### Calculated mean nearest-neighbour distance, effective electron mass, band gap and effective hole mass of crystals that contain bismuth

The table lists the mean nearest-neighbour distance, effective electron mass, band gap and effective hole mass of 14 crystals that contain bismuth, calculated with rev-vdW-DF2 in VASP.

| crystal | mean nearest-neighbour distance (Å) | electron mass (mₑ) | band gap (eV) | hole mass (mₑ) |
|---|---|---|---|---|
| Sc2BiIO4 (P4/mmm) | 2.2155 | 0.87 | 2.11 | 0.886 |
| ScGeBi3S7 (P3m1) | 2.6920 | 0.24 | 0.89 | 0.696 |
| NbSn2BiO6 (R3) | 2.0759 | 1.21 | 1.97 | 0.672 |
| Ba2Bi2Se5 (P-3m1) | 3.0830 | 0.22 | 0.45 | 0.522 |
| NaBiHN (R3m) | 2.4102 | 0.60 | 1.44 | 0.518 |
| GeBi3SbS7 (P3m1) | 2.7486 | 0.23 | 0.52 | 0.417 |
| ScSnBiTe4 (R3m) | 3.0127 | 0.94 | 0.49 | 0.279 |
| Bi5SbTe8S (Cm) | 3.0302 | 0.13 | 0.42 | 0.258 |
| ScBiSb2Te6 (R3m) | 3.0166 | 0.53 | 0.45 | 0.181 |
| Ge2Bi2Te5 (P-3m1) | 3.0337 | 0.13 | 0.54 | 0.088 |
| SnBi2Te4 (R-3m) | 3.1244 | 0.11 | 0.36 | 0.086 |
| SnBi4Te7 (P-3m1) | 3.1247 | 0.11 | 0.31 | 0.080 |
| GeBiSbTe4 (P2/m) | 3.0155 | 0.12 | 0.37 | 0.068 |
| GeBi2Sb2I2 (R-3m) | 3.1052 | 0.09 | 0.30 | 0.062 |

The band gap and the mean nearest-neighbour distance mostly move in opposite directions: crystals with a larger band gap usually show a smaller mean nearest-neighbour distance. Ge2Bi2Te5 and GeBiSbTe4 depart from this pattern. The band gap is larger for Ge2Bi2Te5 (0.54 eV) than for GeBiSbTe4 (0.37 eV), yet the mean nearest-neighbour distance of Ge2Bi2Te5, at 3.0337 Å, is larger than the 3.0155 Å found for GeBiSbTe4. The largest band gap in the table belongs to Sc2BiIO4, the smallest band gap to GeBi2Sb2I2. Among the crystals, 7 contain tellurium. Their band gaps average 0.42 eV, those of the others 1.10 eV.